The table below lists the work function and surface energy of 8 films with (001) faces, all calculated with r2SCAN in GPAW.

| crystal | crystal structure | film | work function (eV) | surface energy (J/m²) |
|---|---|---|---|---|
| Sn(001) | I4_1/amd | 8.7 Å | 4.1 | 0.6 |
| Cu(001) | fcc | 7.3 Å | 4.5 | 1.7 |
| Rh(001) | fcc | 13.2 Å | 5.1 | 2.5 |
| Ti2MoSi6(001) | C222 | 19.4 Å | 3.7 | 2.1 |
| ZrTi2N3(001) | Immm | 4.6 Å | 3.4 | 3.2 |
| SbO2(001) | C2/c | 14.3 Å | 6.7 | 1.9 |
| ZrC(001) | rock salt | 14.0 Å | 4.1 | 1.7 |
| NiB(001) | Cmcm | 10.4 Å | 5.3 | 2.7 |

There is no obvious trend linking work function to surface energy among these crystals. The largest work function in the table belongs to SbO2(001), at 6.7 eV, and the smallest work function to ZrTi2N3(001), at 3.4 eV.